### Current results on density of states near the Fermi level, defect formation energy and outward shift of the neighbours for point defects in crystals that contain hafnium

I have now computed density of states near the Fermi level, defect formation energy and outward shift of the neighbours for 8 point defects in crystals that contain hafnium with PBEsol, running VASP, and the results are collected in the following table.

```
crystal     crystal structure                                                                 defect  DOS within 0.4 eV of the Fermi level (states/eV per atom)  defect formation energy (eV)  mean outward shift of neighbours (Å)
HfTa4C5                  C2/m                             C vacancy (next to 6 Ta), cell of 29 atoms                                                       0.30                           0.6                                 0.085
HfTiC2                   R-3m                                           Ti vacancy, cell of 27 atoms                                                       0.28                           9.3                                 0.096
HfNbCN                 P4/mmm  Hf vacancy, +1.5% biaxial strain in the (001) plane, cell of 31 atoms                                                       0.34                           4.3                                 0.031
ZrHfN2                 P4/nmm                                    Zr-on-Hf antisite, cell of 32 atoms                                                       0.30                           0.0                                 0.032
HfCo2             cubic Laves                                    Hf-on-Co antisite, cell of 24 atoms                                                       1.21                           0.7                                 0.059
ZrHf2TiSi8               C222                                    Zr-on-Hf antisite, cell of 24 atoms                                                       0.35                          -0.1                                 0.007
HfNb3N4                 P-6m2                                           Hf vacancy, cell of 31 atoms                                                       0.25                           2.2                                 0.043
HfNbC2                   R-3m                                           Nb vacancy, cell of 27 atoms                                                       0.26                           6.9                                 0.086
```

As far as I can see, the defect formation energy tends to follow the outward shift of the neighbours: where the outward shift of the neighbours is larger, the defect formation energy is usually higher too. The trend fails for the C vacancy in HfTa4C5 and the Hf vacancy in HfNbCN. The C vacancy in HfTa4C5 leads in outward shift of the neighbours, 0.085 Å to 0.031 Å, and yet its defect formation energy of 0.6 eV is lower than the 4.3 eV of the Hf vacancy in HfNbCN. The 4 crystals that contain carbon have a mean defect formation energy of 5.3 eV, while the others average 0.7 eV. The outward shift of the neighbours of the C vacancy in HfTa4C5, 0.085 Å, is close to that of the Nb vacancy in HfNbC2, 0.086 Å. The defect formation energy is not, since I get 0.6 eV and 6.9 eV.

For the defects, which are neutral, I give energies for atoms exchanged with the pure elements.